## Table of heat capacity at 300 K, Grüneisen parameter, Poisson's ratio and minimum direct gap for crystals that contain arsenic

This table gives heat capacity at 300 K, Grüneisen parameter, Poisson's ratio and minimum direct gap for 6 crystals that contain arsenic. They were computed in VASP 6.6.1 at the r2SCAN level.

```
crystal	structure	isobaric heat capacity at 300 K (J/(K·mol of atoms))	Grüneisen parameter at 300 K	Poisson's ratio	minimum direct gap (eV)
AlAs	P4_2/mnm	22.1	0.550	0.350	1.99
AlAs	wurtzite	22.0	0.596	0.260	2.29
AlAs	zinc blende	22.0	0.622	0.253	2.64
BeSnAs2	I-42d	21.9	0.734	0.223	1.21
MgSiAsP	I2_12_12_1	21.5	0.506	0.291	1.56
Al3AsP2	Imm2	21.0	0.574	0.257	1.92
```

At 0.350, the Poisson's ratio of AlAs (P4_2/mnm) is the highest in the table. The lowest is that of BeSnAs2, at 0.223. A larger Grüneisen parameter is, as a rule, accompanied by a lower Poisson's ratio. The tendency does not hold for AlAs (P4_2/mnm) and MgSiAsP. Although the Grüneisen parameter of AlAs (P4_2/mnm), 0.550, is larger than that of MgSiAsP, 0.506, its Poisson's ratio of 0.350 is higher than the 0.291 of MgSiAsP.